Band gaps across a set of crystals of space group P2_1/c

For 6 crystals of space group P2_1/c, we collect here the band gaps as calculated with PBE0 using VASP. We used crystal structures relaxed earlier with PBE. Unlike the other columns, the mean atomic mass comes from the formula alone rather than from the calculations.

| crystal | mean atomic mass (u) | band gap (eV) |
|---|---|---|
| HfO2 | 70.2 | 6.3 |
| GeSnN2 | 54.8 | 2.5 |
| La2ScInO6 | 53.4 | 5.8 |
| Mg3P2O8 | 20.2 | 7.7 |
| Mg3N2O8 | 17.6 | 7.9 |
| Mg3As2O8 | 27.0 | 6.3 |

The largest band gap in the table belongs to Mg3N2O8 (7.9 eV), and the smallest to GeSnN2 (2.5 eV). Looking down the table, the crystals with a larger band gap mostly show a lower mean atomic mass. HfO2 does not fit this tendency: its band gap is larger than that of La2ScInO6 (6.3 eV against 5.8 eV), yet its mean atomic mass is higher (70.2 u against 53.4 u).